# Computed density and elastic constant C12 for crystals that contain lead

The table below lists 8 crystals that contain lead with their density and elastic constant C12, all calculated with SevenNet-0 in SevenNet 0.13.0.

| crystal | density (g/cm³) | C12 (GPa) |
|---|---|---|
| SnPb2Se3 (P-3m1) | 7.3 | 25.26 |
| BaPbH6 (R-3m) | 5.3 | 27.10 |
| SiGeSnPb (P-4m2) | 5.8 | 39.08 |
| ZnPbSe2 (R-3m) | 7.4 | 62.17 |
| PbAs2O6 (P-31m) | 6.3 | 91.39 |
| HfZn2PbO6 (R3) | 8.3 | 119.67 |
| Fe2SnPbO6 (P4/mmm) | 7.4 | 133.49 |
| TiPbSeO2 (P4/mmm) | 7.4 | 139.67 |

TiPbSeO2 has the highest elastic constant C12 in the table at 139.67 GPa, and SnPb2Se3 the lowest elastic constant C12 at 25.26 GPa. There is a tendency for the elastic constant C12 to be higher where the density is higher. SnPb2Se3 and SiGeSnPb go against this: the density of SnPb2Se3 is higher (7.3 g/cm³ against 5.8 g/cm³), yet its elastic constant C12 is lower (25.26 GPa against 39.08 GPa). HfZn2PbO6 and TiPbSeO2 are another exception: HfZn2PbO6 has the higher density (8.3 g/cm³ against 7.4 g/cm³), yet its elastic constant C12 is lower, at 119.67 GPa compared with 139.67 GPa for TiPbSeO2. A close match in density does not mean a close elastic constant C12. SnPb2Se3 and Fe2SnPbO6 have 7.3 g/cm³ and 7.4 g/cm³, but 25.26 GPa and 133.49 GPa.